## The maximum atomic spin moments of crystals of space group P2_1/c

This section turns to 17 crystals of space group P2_1/c, whose maximum atomic spin moments were computed with r2SCAN as implemented in VASP and are listed in the table that follows. Structural relaxation had been performed earlier with PBE+U, and the resulting crystal structures were used as they were. The mean atomic mass listed in the table is not a result of the calculations but follows directly from the chemical formula.

| crystal | max. spin moment of an atom (μB) | mean atomic mass (u) |
|---|---|---|
| VAsO5 | 0.00 | 29 |
| Ni3CuO2F6 | 1.88 | 32 |
| Li3CoAs2O8 | 1.88 | 26 |
| K2Co2O3 | 2.49 | 35 |
| V2As2O7 | 2.60 | 33 |
| Cd2CoReO6 | 2.66 | 57 |
| CrAgF5 | 2.71 | 36 |
| CrTeO3F | 2.87 | 41 |
| CoTeO3F | 3.05 | 42 |
| CoPbF5 | 3.20 | 52 |
| MnCoBO4 | 3.82 | 27 |
| Ca2FeReO6 | 3.85 | 42 |
| NaMn3O2F6 | 3.94 | 28 |
| Cr2Fe2Bi2O9 | 3.96 | 52 |
| Ca2FeOsO6 | 4.02 | 42 |
| Sc2Fe4O9 | 4.05 | 30 |
| TiV2Mn2O8 | 4.40 | 30 |

For the crystals considered here, knowing the mean atomic mass says little about the maximum atomic spin moment, as no consistent relation between them can be seen. For the 3 crystals that contain arsenic, the maximum atomic spin moment averages 1.49 μB, whereas for the remaining crystals it averages 3.35 μB. Within this set, TiV2Mn2O8 has the largest maximum atomic spin moment, at 4.40 μB, whereas VAsO5 has the smallest maximum atomic spin moment, at 0.00 μB. Calculations like these leave open whether all of the crystals can be produced, and a number of them have so far existed only on paper.